Table of maximum zone-centre phonon frequency without LO shift, elastic constant C12 and volume per atom for crystals of three elements

Consider 15 crystals of three elements. For each of them, maximum zone-centre phonon frequency without LO shift, elastic constant C12 and volume per atom were calculated with SevenNet-l3i5, using SevenNet 0.13.0, and the results are collected in the table.

| crystal | max. phonon at Γ, no LO shift (cm⁻¹) | C12 (GPa) | volume per atom (Å³) |
|---|---|---|---|
| Mn3Co3Sn2 (P4mm) | 283.76 | −1.32 | 13.51 |
| Rb4MoS4 (P-43m) | 357.44 | 6.43 | 34.99 |
| Hg5Te4Se (I-4m2) | 134.49 | 19.26 | 35.68 |
| SrMg2N2 (P4mm) | 575.20 | 19.52 | 16.86 |
| Sr2Cd5Ag5 (P-6m2) | 179.39 | 39.14 | 24.26 |
| Sr2Fe2O5 (P4/mmm) | 637.50 | 48.88 | 13.28 |
| AuPdSn4 (P4/mmm) | 103.86 | 61.13 | 24.91 |
| Mg5Zn2O7 (R-3m) | 606.75 | 94.95 | 9.80 |
| Ni5CuSn6 (P-3m1) | 256.73 | 118.73 | 17.56 |
| MnFeNi (P3m1) | 411.33 | 126.56 | 10.47 |
| Nb4CN3 (Pm-3m) | 498.95 | 163.35 | 11.11 |
| TaCo2Rh (P4/mmm) | 227.30 | 183.11 | 13.09 |
| HfCrN2 (P-6) | 605.22 | 201.92 | 11.05 |
| Zr4SiO10 (R-3m) | 741.33 | 203.04 | 10.74 |
| TiMo2B6 (R-3m) | 822.25 | 245.04 | 8.72 |

If the rows are compared pairwise, the one with the larger volume per atom usually has the lower elastic constant C12. AuPdSn4 runs against this trend. Its volume per atom is larger than that of Mn3Co3Sn2 (24.91 Å³ against 13.51 Å³), yet its elastic constant C12 is higher (61.13 GPa against −1.32 GPa).

TaCo2Rh and Mg5Zn2O7 do not follow the tendency either. Here TaCo2Rh has the larger volume per atom, at 13.09 Å³ against 9.80 Å³ for Mg5Zn2O7, while its elastic constant C12 is higher, with 183.11 GPa against 94.95 GPa. For Sr2Fe2O5 the volume per atom is 13.28 Å³, for TaCo2Rh it is 13.09 Å³, nearly equal. Their elastic constant C12, however, is 48.88 GPa and 183.11 GPa respectively.